Table of band gaps for crystals that contain germanium

Below are calculated values of band gaps for 10 crystals that contain germanium. The calculations used PBE in GPAW. The crystal structures had been relaxed with r2SCAN before these calculations. Mean atomic masses are taken from the formulas.

| crystal | band gap (eV) | mean atomic mass (u) |
|---|---|---|
| Si4GeSnPbC5 (Cm) | 0.000 | 48 |
| TaNbW2Si6Ge2 (Pc) | 0.000 | 80 |
| Si4GeSn3 (Cm) | 0.000 | 68 |
| Hf2Ge (I4/mcm) | 0.000 | 143 |
| NbWSi3Ge (Cm) | 0.000 | 72 |
| SiGe (Cm) | 0.483 | 50 |
| SiGe (wurtzite) | 0.546 | 50 |
| CdGe2SnO7 (C2) | 2.005 | 44 |
| ZrGeO4 (I4_1/a) | 3.956 | 38 |
| Si3GeO8 (Fmm2) | 4.840 | 24 |

Crystals with a larger band gap mostly have a lower mean atomic mass. The tendency has exceptions. Compare SiGe (Cm) with Si4GeSnPbC5. The band gap of SiGe (Cm) is larger, at 0.483 eV versus 0.000 eV. Its mean atomic mass, at 50 u versus 48 u, is higher all the same. The mean band gap is 3.600 eV for the 3 crystals that contain oxygen. It is 0.147 eV for the remaining ones. With PBE, calculated band gaps usually fall short of measured ones.